### Crystals that contain cobalt: density of states near the Fermi level, net spin moment per atom and volume per atom

What we had here were 7 crystals that contain cobalt, and for each of them we calculated the density of states near the Fermi level, net spin moment per atom and volume per atom with PBE, using VASP 6.6.1.

\begin{tabular}{lrrrr}
\hline
crystal & structure & DOS within 0.2 eV of the Fermi level (states/eV per atom) & net moment per atom (μB) & volume per atom (Å³) \\
\hline
CoNiSi & P3m1 & 0.75 & 0.0 & 10.8 \\
FeCo4 & I4/mmm & 0.95 & 1.8 & 11.1 \\
Co5Si3Ge2 & P4/mmm & 0.60 & 0.3 & 11.5 \\
Co2Rh & C2/m & 1.37 & 1.4 & 12.2 \\
Co3Ir2Ru & P3m1 & 1.07 & 0.8 & 12.8 \\
Ga2Co3Ag3 & Pmmm & 0.82 & 0.5 & 14.6 \\
In2Co3 & R-3m & 1.16 & 0.7 & 15.5 \\
\hline
\end{tabular}

- As a tendency rather than a strict rule, the crystals with the larger net spin moments per atom also had the higher densities of states near the Fermi level.
- One exception was FeCo4 against In2Co3. FeCo4 had the larger net spin moment per atom (1.8 μB against 0.7 μB), yet its density of states near the Fermi level was lower, 0.95 states/eV per atom against 1.16 states/eV per atom.
- Of all the crystals, FeCo4 had the largest net spin moment per atom, 1.8 μB, and CoNiSi had the smallest net spin moment per atom, 0.0 μB.